What follows is a table of density and minimum optical phonon frequency for 7 crystals of space group Cmmm, computed with MACE-MPA-0+D3(BJ) in MACE. Mean atomic mass in the table comes from the formula, not from the calculations.

| crystal | mean atomic mass (u) | density (g/cm³) | min. optical phonon at Γ (cm⁻¹) |
|---|---|---|---|
| Lu3NbO7 | 66.3 | 8.6 | −190 |
| Hf3GeO8 | 61.3 | 8.6 | 80 |
| LiTa2AgO6 | 57.3 | 8.0 | −212 |
| Ba3HfTi2O9 | 55.3 | 6.8 | −259 |
| SrCaZr2O6 | 40.6 | 4.9 | −113 |
| VGaO4 | 30.8 | 5.1 | −229 |
| Si3GeO8 | 23.7 | 4.7 | 211 |

The highest minimum optical phonon frequency in the table belongs to Si3GeO8 at 211 cm⁻¹, and the lowest to Ba3HfTi2O9 at −259 cm⁻¹. There's no obvious connection between minimum optical phonon frequency and density in these numbers.

One thing to check in the table is the sign of the phonon frequencies. A negative frequency here is really an imaginary one, which indicates that the structure is not stable in this form.